Results for crystals of space group R3m: elastic constant C13, elastic constant C11 and formation energy

Calculations with PBE in VASP 6.6.1 give the elastic constant C13, elastic constant C11 and formation energy of 6 crystals of space group R3m, collected in the table.

```
crystal	C13 (GPa)	C11 (GPa)	formation energy (eV/atom)
Rb2PtBr3Cl3	5.9	17.87	-1.1921
LiGaAsI	11.6	69.77	-0.6781
NaSbSeS	22.9	81.71	-0.6411
AlInAs2	29.6	103.99	-0.3378
AlIn4As4P	28.5	96.22	-0.2702
ZnGeN2	69.5	260.72	-0.0073
```

With -0.0073 eV/atom, ZnGeN2 shows the highest formation energy. Rb2PtBr3Cl3 shows the lowest, with -1.1921 eV/atom. A higher formation energy mostly goes with a higher elastic constant C13. The trend does not hold for AlIn4As4P and AlInAs2. Although the formation energy of AlIn4As4P is higher (-0.2702 eV/atom versus -0.3378 eV/atom), its elastic constant C13, 28.5 GPa, is lower than that of AlInAs2, 29.6 GPa.